# Formation energy and Young's modulus of crystals of four elements

This entry collects calculated values of the formation energy and Young's modulus for 11 crystals of four elements. All calculations were carried out in UPET 0.3.1 at the PET-OMAD-S level.

```
crystal             formation energy (eV/atom)  Young's modulus (GPa)
Ta2Nb3VC6 (C2/m)                         −0.61                    392
Sc2AlBN4 (P4/mmm)                        −0.83                    358
SrHfB4C4 (P4/m)                          −0.24                    308
AlBAsN (R3m)                             −0.61                    220
Ti2PtMoSi4 (Pm)                          −0.55                    149
SrCaPd4P4 (Cmmm)                         −0.91                    137
MgZn8CdSe10 (Pm)                         −0.70                     64
CaLi4LaGe4 (C2/m)                        −0.55                     60
Mg2PbPBr3 (P4/mmm)                       −0.90                     58
Mg2Zn2Te3Se (Fmm2)                       −0.67                     44
Ga3In2AuBi6 (P3m1)                        0.12                     28
```

For this set of crystals, knowing the formation energy gives little indication of the Young's modulus. A mean Young's modulus of 295 GPa is found for the 3 entries that contain boron, compared with 116 GPa for the rest of the table.